For 6 crystals of space group P-43m that contain nitrogen, the table reports the lattice parameter a and density as calculated with AM05 in SIESTA 5.4.2. The formula of each crystal fixes its mean atomic mass, so this column is not a calculated result.

```
crystal  a (Å)  mean atomic mass (u)  density (g/cm³)
In4Sb3N   6.18                 104.8             5.90
In4PN3    5.25                  66.5             6.11
ScIn3N4   4.98                  55.7             5.99
Ga4PN3    4.77                  44.0             5.39
Al4PN3    4.67                  22.6             2.95
B4PN3     3.88                  14.5             3.29
```

As a rule, the mean atomic mass is higher where the density is higher, with some exceptions. Against the trend, the mean atomic mass of In4PN3 is lower than that of In4Sb3N, 66.5 u against 104.8 u, although its density is higher, 6.11 g/cm³ against 5.90 g/cm³. The volume per atom explains why In4Sb3N is less dense than In4PN3 despite its heavier atoms. It is 29.504 Å³ for In4Sb3N and 18.096 Å³ for In4PN3.